For 6 crystals of space group P4_132, the volume per atom and density were calculated with PBEsol, using GPAW. The values are collected below. The mean atomic mass is read off the formula, so it does not depend on the calculations.

```
crystal,mean atomic mass (u),volume per atom (Å³),density (g/cm³)
Zn3Ru2,79.7,13.958,9.476
Cu,63.5,11.738,8.990
Mn,54.9,10.589,8.615
Mg3Ru2,55.0,16.277,5.612
SrSi2,47.9,22.893,3.477
NaSi2,26.4,21.506,2.037
```

The density and the volume per atom tend to run against each other. A higher density usually comes with a smaller volume per atom. This does not hold for Zn3Ru2 against Mn. With 9.476 g/cm³ its density is higher than the 8.615 g/cm³ of Mn, but its volume per atom is larger: 13.958 Å³ compared with 10.589 Å³. Mean atomic mass: 79.7 u for Zn3Ru2, 54.9 u for Mn. This explains why Zn3Ru2 is the denser of the two although its volume per atom is larger. Density is the ratio of these two quantities, and here the mass wins.